**Calculated formation energy and minimum direct gap for crystals that contain nitrogen**

For 10 crystals that contain nitrogen, the table gives formation energy and minimum direct gap. Everything in it was computed with PBE+D3(BJ) in GPAW. The mean atomic mass doesn't come out of the calculations at all. It is fixed by the formula. Calculations of this kind can't show whether all of these crystals can be made. A few of them exist only on paper so far.

| crystal | structure | formation energy (eV/atom) | mean atomic mass (u) | minimum direct gap (eV) |
|---|---|---|---|---|
| HfNCl | Pmmn | -1.91 | 75.98 | 2.1 |
| Ti2BrN2F | Pmm2 | -1.82 | 37.11 | 0.6 |
| HfTiN2Cl2 | Pmm2 | -1.73 | 54.21 | 1.0 |
| LaNbBr2N2 | Pmm2 | -1.36 | 69.94 | 0.9 |
| AlBN2 | R3 | -0.87 | 16.45 | 2.1 |
| AlB2N3 | Cm | -0.86 | 15.10 | 2.3 |
| BNO2 | Pmm2 | -0.69 | 14.20 | 0.4 |
| InB5N6 | P-62m | -0.69 | 21.08 | 3.2 |
| Ta2PdBr3N3 | Cm | -0.50 | 83.34 | 0.9 |
| CaInH2N | P-6m2 | 0.10 | 34.18 | 0.6 |

- At the top end for minimum direct gap is InB5N6 with 3.2 eV. At the bottom is BNO2 with 0.4 eV.
- As far as this table goes, the minimum direct gap doesn't follow the formation energy in any consistent way.
- Split the table by whether the crystals contain boron: the 4 that do average 2.0 eV in minimum direct gap, the others 1.0 eV.